Crystals that contain aluminium: calculated Fermi velocity and density of states near the Fermi level

The following values of Fermi velocity and density of states near the Fermi level for 12 crystals that contain aluminium are calculated, not measured. The calculations used AM05 as implemented in Elk. Before these calculations, the structures had been relaxed using r2SCAN. The mean atomic mass is not a calculated result but follows directly from the formula.

| crystal | structure | mean atomic mass (u) | mean Fermi velocity (×10⁵ m/s) | DOS within 0.2 eV of the Fermi level (states/eV per atom) |
|---|---|---|---|---|
| TiAl | P4/mmm | 37.4 | 3.62 | 0.9 |
| AlNi | Cmcm | 42.8 | 6.07 | 0.4 |
| V2Al | I4/mmm | 43.0 | 2.75 | 0.9 |
| MnAlNi2 | Heusler | 49.8 | 4.21 | 0.7 |
| MnAlCu2 | Heusler | 52.3 | 7.35 | 0.3 |
| NbAl | Cmmm | 59.9 | 5.43 | 0.5 |
| AlRu | CsCl type | 64.0 | 5.63 | 0.8 |
| TaAl | Cmmm | 104.0 | 5.68 | 0.4 |
| AlW | Cmmm | 105.4 | 6.89 | 0.5 |
| AlAu | CsCl type | 112.0 | 10.62 | 0.4 |
| AlAu | R-3m | 112.0 | 10.54 | 0.3 |
| AlAu | Cmmm | 112.0 | 12.93 | 0.2 |

The Fermi velocity is highest for AlAu (Cmmm), at 12.93 ×10⁵ m/s, and lowest for V2Al, at 2.75 ×10⁵ m/s. The density of states near the Fermi level and the Fermi velocity tend to move in opposite directions across the table. The tendency does not hold for AlW and TaAl. Although AlW has a higher Fermi velocity (6.89 ×10⁵ m/s, against 5.68 ×10⁵ m/s for TaAl), its density of states near the Fermi level of 0.5 states/eV per atom is higher than the 0.4 states/eV per atom of TaAl. AlAu (CsCl type) and MnAlCu2 also run against the trend: AlAu (CsCl type) has the higher Fermi velocity (10.62 ×10⁵ m/s against 7.35 ×10⁵ m/s), yet its density of states near the Fermi level of 0.4 states/eV per atom is higher than that of MnAlCu2 (0.3 states/eV per atom). Averaged over the 3 crystals that contain gold, the Fermi velocity is 11.36 ×10⁵ m/s, compared with 5.29 ×10⁵ m/s for the others.